Using PBEsol in VASP 6.6.1, we calculate the density of states near the Fermi level, maximum shift of a host atom and outward shift of the neighbours for each of 8 aluminium vacancies. The table shows the values.

\begin{tabular}{lrrrrr}
\hline
crystal & crystal structure & defect & DOS within 0.4 eV of the Fermi level (states/eV per atom) & max. shift of a host atom (Å) & mean outward shift of neighbours (Å) \\
\hline
Nb12Al3In & Pmmm & Al vacancy (site 2 of 2), cell of 31 atoms & 1.240 & 0.045 & -0.002 \\
Al4CuRu & I422 & Al vacancy, cell of 23 atoms & 0.468 & 0.196 & -0.024 \\
TiAlWC & P-6m2 & Al vacancy (next to 6 Al and 6 W), cell of 31 atoms & 0.445 & 0.047 & -0.011 \\
Al4Ni & I4/m & Al vacancy, cell of 29 atoms & 0.416 & 0.527 & -0.065 \\
AlInPt & I-4m2 & Al vacancy, +3.6\% biaxial strain in the (001) plane, cell of 23 atoms & 0.414 & 0.153 & -0.006 \\
TaNbAl6 & C2/m & Al vacancy (next to 8 Al, 1 Nb and 3 Ta), cell of 23 atoms & 0.381 & 0.147 & -0.053 \\
AlSb & Cmcm & Al vacancy, cell of 31 atoms & 0.366 & 0.140 & -0.019 \\
Al3Rh & Cu3Au type & Al vacancy, cell of 31 atoms & 0.294 & 0.157 & -0.053 \\
\hline
\end{tabular}

The Al vacancy in Nb12Al3In has the largest outward shift of the neighbours in the table, -0.002 Å, and the Al vacancy in Al4Ni has the smallest outward shift of the neighbours, -0.065 Å. In most cases, a larger outward shift of the neighbours goes with a smaller maximum shift of a host atom. The tendency does not hold for the Al vacancy in AlInPt and the Al vacancy in AlSb. Although the Al vacancy in AlInPt has the larger outward shift of the neighbours of the two, -0.006 Å against -0.019 Å, its maximum shift of a host atom of 0.153 Å is larger than the 0.140 Å of the Al vacancy in AlSb.